Crystals of space group P4/nmm that contain oxygen: maximum zone-centre phonon frequency without LO shift, density and mean nearest-neighbour distance

Each row is one of 6 crystals of space group P4/nmm that contain oxygen. The columns give the maximum zone-centre phonon frequency without LO shift, density and mean nearest-neighbour distance. These are calculated values, obtained with PET-OMAD-S in UPET.

<table>
<tr><th>crystal</th><th>max. phonon at Γ, no LO shift (cm⁻¹)</th><th>density (g/cm³)</th><th>mean nearest-neighbour distance (Å)</th></tr>
<tr><td>LaClO</td><td>387</td><td>5.357</td><td>2.631</td></tr>
<tr><td>ZrSO</td><td>567</td><td>5.747</td><td>2.357</td></tr>
<tr><td>ZrSiO</td><td>523</td><td>5.767</td><td>2.229</td></tr>
<tr><td>LaZnPO</td><td>406</td><td>5.964</td><td>2.420</td></tr>
<tr><td>WO3</td><td>1024</td><td>6.918</td><td>1.834</td></tr>
<tr><td>HfSiO</td><td>534</td><td>9.656</td><td>2.209</td></tr>
</table>

HfSiO has the highest density in the table, 9.656 g/cm³. LaClO has the lowest density, 5.357 g/cm³. Sorting by mean nearest-neighbour distance roughly reverses the order by density. Crystals with a larger mean nearest-neighbour distance mostly have a lower density. The trend does not hold for LaZnPO and ZrSO. Mean nearest-neighbour distance: 2.420 Å for LaZnPO, 2.357 Å for ZrSO. Density: 5.964 g/cm³ for LaZnPO, 5.747 g/cm³ for ZrSO. So LaZnPO has the larger mean nearest-neighbour distance, but its density is higher. ZrSiO and HfSiO are close in mean nearest-neighbour distance, with 2.229 Å and 2.209 Å. Still, their values of density are far apart, 5.767 g/cm³ and 9.656 g/cm³.